Computed density of states near the Fermi level and density for crystals of space group Pm-3m

Using VASP at the LAK level, I obtained the density of states near the Fermi level and density for 12 crystals of space group Pm-3m, as tabulated below. The mean atomic mass is taken from the formula of each crystal and does not come from the computations.

```
crystal  DOS within 0.2 eV of the Fermi level (states/eV per atom)  density (g/cm³)  mean atomic mass (u)
Sc3AlO                                                        0.70              3.4                 35.57
Sc3GaO                                                        0.64              4.3                 44.12
Sr3InO                                                        0.78              4.5                 78.74
Sc3InO                                                        0.72              4.8                 53.14
Ti4CN3                                                        0.38              5.1                 30.69
Sc3TlB                                                        0.82              5.5                 70.01
Ge                                                            0.46              5.9                 72.63
As                                                            0.39              6.1                 74.92
Zn3SbN                                                        0.16              6.9                 66.38
LaPd3B                                                        0.82              8.7                 93.80
Yb3SnO                                                        0.04             10.1                130.77
Hf4BN3                                                        0.25             12.9                 95.85
```

As a rule, though not without exceptions, the crystals with a higher mean atomic mass are also those whose density is higher. An exception is found for Sr3InO and Zn3SbN: the mean atomic mass of Sr3InO is higher (78.74 u against 66.38 u), yet its density is lower (4.5 g/cm³ against 6.9 g/cm³). Although the atoms of Sr3InO are heavier, it is the less dense of the two, because they take up more room: 29.21 Å³ per atom against 15.92 Å³ for Zn3SbN. Since density is the mean atomic mass divided by the volume per atom, this larger volume fully accounts for the result. Sc3GaO is a further exception: its mean atomic mass is higher than that of Ti4CN3 (44.12 u against 30.69 u), yet its density is lower than that of Ti4CN3 (4.3 g/cm³ against 5.1 g/cm³). I find Sc3GaO less dense than Ti4CN3 despite its heavier atoms. The reason is the volume per atom, 16.93 Å³ for Sc3GaO against 9.90 Å³ for Ti4CN3, since density is the mean atomic mass divided by that volume.